# Volume per atom, maximum zone-centre phonon frequency without LO shift, density and minimum optical phonon frequency of crystals that contain platinum

Below, volume per atom, maximum zone-centre phonon frequency without LO shift, density and minimum optical phonon frequency for 11 crystals that contain platinum. All of it was calculated in MACE 0.3.16 at the MACE-MPA-0 level.

\begin{tabular}{lrrrr}
\hline
crystal & volume per atom (Å³) & max. phonon at Γ, no LO shift (cm⁻¹) & density (g/cm³) & min. optical phonon at Γ (cm⁻¹) \\
\hline
Au3Pt2 (R-3m) & 16.946 & 140.6 & 19.227 & 30 \\
NiPdPt (P3m1) & 14.243 & 235.3 & 13.998 & 74 \\
LiCdPtSn (F-43m) & 17.893 & 281.5 & 10.050 & 95 \\
PdPtSiGe (Pmn2\_1) & 15.786 & 339.6 & 10.577 & 53 \\
InCuPt (half-Heusler) & 18.215 & 192.7 & 11.348 & 101 \\
Sr2PtS2O2 (Imm2) & 19.777 & 583.6 & 5.595 & -88 \\
PtPb (NiAs type) & 23.037 & 134.0 & 14.498 & 66 \\
Ni8Pd3Pt (C2/m) & 12.564 & 251.4 & 10.837 & 76 \\
PtRu2 (Immm) & 14.485 & 177.7 & 15.179 & 114 \\
Co2Pt5IrSi8 (Cm) & 14.306 & 408.8 & 10.956 & 52 \\
YPt3 (Cu3Au type) & 17.770 & 180.1 & 15.750 & 94 \\
\hline
\end{tabular}

Au3Pt2 has the highest density in the table, 19.227 g/cm³, while Sr2PtS2O2 has the lowest, 5.595 g/cm³. On the whole, the crystals with a higher density are the ones with a lower maximum zone-centre phonon frequency without LO shift. Take Co2Pt5IrSi8 and LiCdPtSn: the density is higher for Co2Pt5IrSi8 (10.956 g/cm³ against 10.050 g/cm³), but the maximum zone-centre phonon frequency without LO shift is higher (408.8 cm⁻¹ against 281.5 cm⁻¹). YPt3 and PtPb likewise go against the tendency. Although YPt3 has a higher density than PtPb (15.750 g/cm³ and 14.498 g/cm³), the maximum zone-centre phonon frequency without LO shift of YPt3 is higher (180.1 cm⁻¹ and 134.0 cm⁻¹). In this table, a negative phonon frequency stands for an imaginary one. An imaginary frequency means the structure is not stable in this form.